Calculations with r2SCAN+rVV10, performed in VASP 6.6.1, provide the band gap and effective electron mass of the 12 crystals of three elements tabulated below. Prior to these calculations, the structures had been relaxed with rev-vdW-DF2. The mean atomic mass in the table is not a calculated result but follows directly from the chemical formula.

| crystal | structure | band gap (eV) | electron mass (mₑ) | mean atomic mass (u) |
|---|---|---|---|---|
| NiH2O2 | P-3m1 | 2.5 | 1.6 | 19 |
| Pb3SeO6 | P2_1/m | 2.4 | 1.1 | 80 |
| InB2N3 | P6_3/mcm | 2.6 | 0.8 | 30 |
| BaGeF4 | P4/nmm | 4.3 | 0.7 | 48 |
| Sc2Ge2O5 | P-3m1 | 1.1 | 0.6 | 35 |
| WMoS4 | Pmma | 1.0 | 0.6 | 68 |
| BaSnO2 | P4mm | 1.0 | 0.3 | 72 |
| Ba2Bi2Se5 | P-3m1 | 0.7 | 0.3 | 121 |
| GeSnS2 | Pmn2_1 | 1.0 | 0.2 | 64 |
| GeSnS2 | Cc | 1.2 | 0.2 | 64 |
| Pb2Bi2Se5 | P-3m1 | 0.6 | 0.2 | 136 |
| Pb2SO | P-4m2 | 0.4 | 0.1 | 116 |

The largest effective electron mass in the table belongs to NiH2O2 (1.6 mₑ), whereas the smallest effective electron mass is found for Pb2SO (0.1 mₑ). As a rule, though not without exceptions, a larger effective electron mass is accompanied by a larger band gap. The trend does not hold for all pairs. The effective electron mass of WMoS4 is larger than that of GeSnS2 (Cc) (0.6 mₑ against 0.2 mₑ), but its band gap is smaller (1.0 eV against 1.2 eV). For the rest of the table the mean effective electron mass is 0.7 mₑ, whereas for the 3 crystals that contain tin it is 0.2 mₑ.